## Maximum zone-centre phonon frequency without LO shift and Poisson's ratio calculated for crystals of space group Cc

Using VASP 6.6.1 with PBE, we computed the maximum zone-centre phonon frequency without LO shift and Poisson's ratio of 11 crystals of space group Cc. The results are listed in the table.

```
crystal	max. phonon at Γ, no LO shift (cm⁻¹)	Poisson's ratio
LiPSe2	385.6	0.217
SiSnN2O	930.8	0.227
ZnSnAsP	317.2	0.256
SnSiO4	1085.0	0.263
SnCO4	1160.3	0.268
GaCuSeS	315.2	0.294
TiSiN2O	930.9	0.321
ZrSiN2O	988.6	0.331
BaSeS	328.6	0.332
HfGeN2O	855.5	0.339
AlAgSeS	410.6	0.346
```

The maximum zone-centre phonon frequency without LO shift and the Poisson's ratio did not appear to be related in any clear way. Splitting the table into the 6 crystals that contain oxygen and the rest gave a mean maximum zone-centre phonon frequency without LO shift of 991.9 cm⁻¹ for the first group and 351.4 cm⁻¹ for the second.